### Comparing crystals of three elements by mean nearest-neighbour distance and effective electron mass

Below are 15 crystals of three elements with their mean nearest-neighbour distance and effective electron mass, as calculated in GPAW with PBEsol.

```
crystal     structure  mean nearest-neighbour distance (Å)  electron mass (mₑ)
CdHgS2         Pmc2_1                               2.5267               0.044
KZnAs           P-6m2                               2.7857               0.048
Ga2PN           P-4m2                               2.1190               0.079
Zn5Te2Se3        Imm2                               2.4718               0.085
AlIn2N3            R3                               1.9946               0.101
Ge3Sn3N8           R3                               1.9020               0.132
ZnGeN2         Pna2_1                               1.9061               0.177
Be3HgS4         P-43m                               2.1887               0.210
Sr2SnO4        I4/mmm                               2.1381               0.351
Si3SnO8          Pmmm                               1.8107               0.354
CaMg2P2         P-3m1                               2.6423               0.397
GeSeS      I2_12_12_1                               2.2871               0.492
CuCrO2           C2/m                               1.8821               0.895
CsBaI3           Pnma                               3.4900               0.945
KMnSb          P4/nmm                               2.9467               1.772
```

The largest effective electron mass in the table belongs to KMnSb (1.772 mₑ), the smallest effective electron mass to CdHgS2 (0.044 mₑ). The mean nearest-neighbour distance and the effective electron mass show no obvious trend against each other in this set. Compare Ge3Sn3N8 and CuCrO2. Their mean nearest-neighbour distances are close, 1.9020 Å and 1.8821 Å, while their effective electron masses are clearly apart, 0.132 mₑ and 0.895 mₑ.